## Exercise on films that contain arsenic: surface energy, band gap, ionisation energy and electron affinity

We start from 8 films that contain arsenic. For each of them the table gives the surface energy, band gap, ionisation energy and electron affinity, calculated at the PBE level with ABINIT 10.8.3.

\begin{tabular}{lrrrrrr}
\hline
crystal & crystal structure & film & surface energy (J/m²) & band gap (eV) & ionisation energy (eV) & electron affinity (eV) \\
\hline
Al2Ga2AsP3(010) & Cm & 5.9 Å & 0.73 & 1.09 & 5.621 & 4.5 \\
Al5As2P3(11-20) & R3m & 7.9 Å & 0.79 & 1.29 & 5.578 & 4.3 \\
Al5AsP4(11-20) & R3m & 5.9 Å & 0.90 & 0.39 & 5.503 & 5.1 \\
AlGa3AsP3(010) & Cm & 5.9 Å & 0.77 & 0.48 & 5.395 & 4.9 \\
AlAs(110) & zinc blende & 8.1 Å & 0.70 & 1.18 & 5.364 & 4.2 \\
Al2Ga3As3P2(11-20) & R3m & 6.0 Å & 0.72 & 0.41 & 5.274 & 4.9 \\
Mg2AsI(11-20) & R3m & 4.5 Å & 0.26 & 1.90 & 5.246 & 3.3 \\
AlGa3As2P2(010) & Cm & 9.9 Å & 0.68 & 0.92 & 5.198 & 4.3 \\
\hline
\end{tabular}

Crystals with a larger band gap mostly have a smaller electron affinity, although this is a tendency rather than a strict rule. The tendency does not hold for Al2Ga2AsP3(010) and AlGa3As2P2(010). The band gap of Al2Ga2AsP3(010) is larger, 1.09 eV against 0.92 eV, but its electron affinity, 4.5 eV, is larger than that of AlGa3As2P2(010), 4.3 eV. The electron affinity ranges from 3.3 eV for Mg2AsI(11-20) to 5.1 eV for Al5AsP4(11-20).